Crystals with the zinc-blende structure: volume per atom and density

Calculations with LDA, performed in VASP 6.6.1, provide the volume per atom and density of 8 crystals with the zinc-blende structure, which are shown in the table. The mean atomic mass needs no calculation, since it is determined by the formula of each crystal.

```
crystal	volume per atom (Å³)	mean atomic mass (u)	density (g/cm³)
LiCl	18.8	21.2	1.9
LiF	9.2	13.0	2.3
CaSe	33.2	59.5	3.0
BaS	41.2	84.7	3.4
CuI	25.2	95.2	6.3
PbSe	37.9	143.1	6.3
CoO	9.8	37.5	6.3
BiTe	43.9	168.3	6.4
```

As a rule, though not without exceptions, the crystals whose volume per atom is larger are also those whose mean atomic mass is higher. The comparison of LiCl with CoO runs against this pattern. Although LiCl has a larger volume per atom (18.8 Å³ versus 9.8 Å³), its mean atomic mass of 21.2 u is lower than that of CoO (37.5 u). The volume per atom ranges from 9.2 Å³ for LiF to 43.9 Å³ for BiTe.